Point defects in crystals that contain selenium: density of states near the Fermi level and substitution energy from calculation

VASP calculations at the rVV10 level supplied the density of states near the Fermi level and substitution energy of the 16 point defects in crystals that contain selenium collected here.

| crystal | crystal structure | defect | DOS within 0.4 eV of the Fermi level (states/eV per atom) | substitution energy (eV) |
|---|---|---|---|---|
| Hf5Te3Se7 | P3m1 | V-doped, cell of 45 atoms | 0.25 | 1.892 |
| TiMoSe2S2 | P3m1 | As-doped, cell of 24 atoms | 0.43 | 1.743 |
| NbSnSeS3 | Cm | N-doped, cell of 36 atoms | 0.25 | 1.411 |
| TiMo3Te2Se6 | Imm2 | As-doped, cell of 24 atoms | 0.63 | 1.296 |
| TaNbPdSe6 | Cm | P-doped, cell of 45 atoms | 0.26 | 1.068 |
| SnPbTeSe2 | R3m | Sb-doped, cell of 35 atoms | 0.49 | 0.758 |
| TiVSn2Se8 | Cm | As-doped, cell of 24 atoms | 0.45 | 0.710 |
| VWTe2Se2 | P-6m2 | As-doped, cell of 24 atoms | 0.43 | 0.518 |
| PtSnSe4 | P-3m1 | Cr-doped, cell of 24 atoms | 0.30 | 0.237 |
| TaMnTe2Se2 | P-6m2 | Mg-doped, cell of 24 atoms | 0.64 | -0.040 |
| PdSe2 | Pa-3 | P-doped, cell of 24 atoms | 0.57 | -0.111 |
| ZrSn3Se8 | P2/m | Al-doped, cell of 36 atoms | 0.39 | -0.620 |
| VSe2 | CdI2 type | Br-doped, cell of 27 atoms | 0.69 | -0.756 |
| HgSnTeSe | Pm | Al-doped, −1.6% biaxial strain in the (100) plane, cell of 32 atoms | 0.34 | -0.842 |
| NbWSe4 | P-6m2 | Cl-doped, cell of 24 atoms | 0.31 | -1.251 |
| PtSe2 | CdI2 type | Zr-doped, cell of 27 atoms | 0.27 | -1.829 |

A mean density of states near the Fermi level of 0.27 states/eV per atom for the 3 crystals that contain niobium stands against 0.45 states/eV per atom for all the others. As far as this table goes, density of states near the Fermi level and substitution energy appear unrelated.